Table of minimum optical phonon frequency and elastic constant C12: crystals of three elements

For 13 crystals of three elements, UPET 0.3.1 calculations at the PET-OMAD-S level give the minimum optical phonon frequency and elastic constant C12 shown below.

| crystal | structure | min. optical phonon at Γ (cm⁻¹) | C12 (GPa) |
|---|---|---|---|
| TiMoN2 | P4/mmm | −265.31 | 310 |
| GaCu3N | Pm-3m | −72.02 | 100 |
| Cd6As3P | R-3m | −56.53 | 50 |
| InGeB | P6_3/mmc | −30.32 | 83 |
| Si2Sn3Pb3 | P3m1 | 15.85 | 30 |
| Sc5GaP6 | P4/mmm | 25.69 | 91 |
| AlIn4P5 | R3m | 39.65 | 46 |
| In2SbP | R-3m | 71.93 | 42 |
| Ta6AlSb | Pm-3 | 93.39 | 102 |
| Nb6AlPt | Pm-3 | 102.33 | 100 |
| LuInCu2 | Heusler | 107.48 | 79 |
| Ti2GaCu | P4/mmm | 124.42 | 100 |
| Ru4Si3C | R3 | 154.63 | 161 |

The elastic constant C12 does not follow the minimum optical phonon frequency in any clear way. The minimum optical phonon frequency is highest for Ru4Si3C, at 154.63 cm⁻¹, and lowest for TiMoN2, at −265.31 cm⁻¹.

In this table, a frequency below zero marks an imaginary mode and thus a structure that is not stable in this form.